Crystals of space group C2/m: formation energy and density

Calculated values of formation energy and density follow for 10 crystals of space group C2/m. Method: PBE. Program: VASP 6.6.1.

```json
[
  {"crystal": "TiW4", "formation energy (eV/atom)": -0.0676, "density (g/cm³)": 16.172},
  {"crystal": "NiAg2Hg", "formation energy (eV/atom)": 0.1607, "density (g/cm³)": 11.608},
  {"crystal": "MgZn2Hg2O5", "formation energy (eV/atom)": -1.0179, "density (g/cm³)": 8.666},
  {"crystal": "BaNi2As2", "formation energy (eV/atom)": -0.6584, "density (g/cm³)": 6.551},
  {"crystal": "Ga6SbPTe4", "formation energy (eV/atom)": -0.1273, "density (g/cm³)": 6.204},
  {"crystal": "AgPSe2", "formation energy (eV/atom)": -0.0270, "density (g/cm³)": 5.051},
  {"crystal": "Zr2TiSiO8", "formation energy (eV/atom)": -3.0056, "density (g/cm³)": 4.784},
  {"crystal": "ZrTi3S2O6", "formation energy (eV/atom)": -2.4635, "density (g/cm³)": 4.159},
  {"crystal": "LiNbO3", "formation energy (eV/atom)": -2.5766, "density (g/cm³)": 3.905},
  {"crystal": "Li2AgCl3", "formation energy (eV/atom)": -1.3570, "density (g/cm³)": 3.316}
]
```

The density of TiW4 is the highest in the set (16.172 g/cm³). The density of Li2AgCl3 is the lowest (3.316 g/cm³). The trend is positive. Crystals whose density is higher usually show a higher formation energy. MgZn2Hg2O5 and AgPSe2 do not fit. With 8.666 g/cm³ against 5.051 g/cm³, MgZn2Hg2O5 has the higher density. Its formation energy, -1.0179 eV/atom, is nonetheless lower than that of AgPSe2, -0.0270 eV/atom.